# Platinum-doped crystals: substitution energy and maximum gap near the Fermi level

The table below lists the substitution energy and maximum gap near the Fermi level of 8 platinum-doped crystals. All values were calculated with PBEsol in Quantum ESPRESSO 7.5.

```
crystal	crystal structure	defect	substitution energy (eV)	max. gap near the Fermi level (eV)
ZrO2	P2_1/c	Pt-doped, cell of 24 atoms	9.953	2.165
LiZn3SbO6	R-3c	Pt-doped, cell of 44 atoms	6.353	1.036
RhBO3	R-3c	Pt-doped, cell of 40 atoms	1.976	0.923
LiMgVO4	Cmcm	Pt-doped, cell of 28 atoms	5.937	1.527
LiNbO3	R3c	Pt-doped, cell of 40 atoms	9.022	1.717
LiCl	rock salt	Pt-doped, cell of 32 atoms	5.746	1.599
NaHF2	R-3m	Pt-doped, cell of 32 atoms	7.372	1.126
Rh2O3	R-3c	Pt-doped, cell of 40 atoms	1.795	0.479
```

Of all the crystals in the table, Pt-doped ZrO2 has the largest maximum gap near the Fermi level, 2.165 eV, and Pt-doped Rh2O3 has the smallest, 0.479 eV. There is a tendency here: a larger maximum gap near the Fermi level usually goes along with a higher substitution energy. Here is one case that does not fit: the maximum gap near the Fermi level is 1.599 eV for Pt-doped LiCl and 1.036 eV for Pt-doped LiZn3SbO6, while the substitution energy is 5.746 eV for Pt-doped LiCl and 6.353 eV for Pt-doped LiZn3SbO6, so Pt-doped LiCl has the lower substitution energy of the two. All defects here are neutral, and their energies are for atoms exchanged with the pure elements.